### The mean nearest-neighbour distance, density and formation energy of crystals of space group P4mm

The table below lists the mean nearest-neighbour distance, density and formation energy of 9 crystals of space group P4mm, all calculated with PBEsol in VASP 6.6.1.

| crystal | mean nearest-neighbour distance (Å) | density (g/cm³) | formation energy (eV/atom) |
|---|---|---|---|
| Al9CuAgIr | 2.731 | 5.55 | −0.154 |
| MnAlCoCu | 2.479 | 7.05 | −0.144 |
| Ag2PbAsP | 2.692 | 7.48 | 0.242 |
| MnAlCdCu | 2.608 | 7.51 | −0.025 |
| Cu3Te2 | 2.603 | 7.86 | −0.035 |
| InAuSeS | 2.667 | 8.51 | −0.199 |
| Th2AsIO2 | 2.619 | 9.23 | −2.606 |
| CoCuAg2 | 2.579 | 10.16 | 0.234 |
| TiCo3Ru3Mo | 2.542 | 10.39 | −0.131 |

Ag2PbAsP has the highest formation energy in the table, at 0.242 eV/atom, and Th2AsIO2 the lowest, at −2.606 eV/atom. There is no clear trend linking formation energy and mean nearest-neighbour distance among these crystals.